For 17 crystals of four elements, the minimum direct gap and volume per atom were calculated with LDA, using SIESTA, and the results are collected in the following table.

```
crystal       structure  minimum direct gap (eV)  volume per atom (Å³)
GaBAsP              R3m                      1.4                  16.7
W2Mo2Se5S3         P3m1                      1.3                  18.6
LiZr2BiO6          Pmm2                      2.4                  13.7
SrGaGeH            P3m1                      0.4                  18.1
In2BSbAs2          Imm2                      0.2                  24.0
ScInBN3            P3m1                      1.5                   9.6
MgCdHg3S5          Imm2                      0.5                  24.0
W3MoSeS7           P3m1                      1.6                  17.3
ZrTiPb2O6          I4mm                      2.5                  12.9
Be2Cd4Te3Se3       P3m1                      0.3                  26.0
MgCdSn2O4            Pm                      1.1                  16.0
AlGaIn3P5           R3m                      0.8                  23.0
ZnAg2GeS4           I-4                      0.8                  20.6
CaLi2ZrO4         P-3m1                      0.3                  12.7
Ba3Ta2SnO9        P-3m1                      1.5                  14.9
TiHgBi2O6          P4mm                      2.0                  14.4
Cs2Ge2Br3Cl3         Cm                      0.2                  29.6
```

As a rule, though not without exceptions, the minimum direct gap is smaller for those crystals whose volume per atom is larger. Exceptions do occur. For W3MoSeS7, a volume per atom of 17.3 Å³ is found together with a minimum direct gap of 1.6 eV, and for CaLi2ZrO4, a volume per atom of 12.7 Å³ together with a minimum direct gap of 0.3 eV. Thus W3MoSeS7 has the larger volume per atom, but its minimum direct gap is larger. At one end of the range lies Cs2Ge2Br3Cl3, whose volume per atom of 29.6 Å³ is the largest in the table. At the other end lies ScInBN3, with 9.6 Å³. The 6 crystals that contain oxygen have a mean volume per atom of 14.1 Å³, whereas the mean for the others is 20.7 Å³.